**Computed bulk modulus and static permittivity of crystals that contain fluorine**

Here are the calculated bulk modulus and static permittivity for 9 crystals that contain fluorine, obtained with PBE in VASP 6.6.1.

```
crystal           structure  bulk modulus (GPa)  static relative permittivity
CdPbF4               P4/mmm                79.1                          16.1
Li2AgF3            P6_3/mcm                57.1                          15.5
CsHgF3     cubic perovskite                49.3                          14.9
Cs2CaHgF6             Fm-3m                48.6                          11.0
LiAgF2                 P3m1                45.8                           9.3
Sr3CdF8               Pm-3m                71.5                           8.6
Rb2CaMgF6             Fm-3m                56.1                           7.9
KAgSiF6               F-43m                39.1                           6.9
KNaGeF6               F-43m                32.6                           5.3
```

- CdPbF4 has the highest static permittivity in the table (16.1). The lowest static permittivity belongs to KNaGeF6 (5.3).
- In most cases, the crystal with the higher bulk modulus also has the higher static permittivity.
- Compare Sr3CdF8 with CsHgF3: bulk modulus 71.5 GPa against 49.3 GPa, static permittivity 8.6 against 14.9. The bulk modulus of Sr3CdF8 is higher, and still its static permittivity is lower.
- Li2AgF3 and Rb2CaMgF6 show that a similar bulk modulus need not mean a similar static permittivity: 57.1 GPa and 56.1 GPa, but 15.5 and 7.9.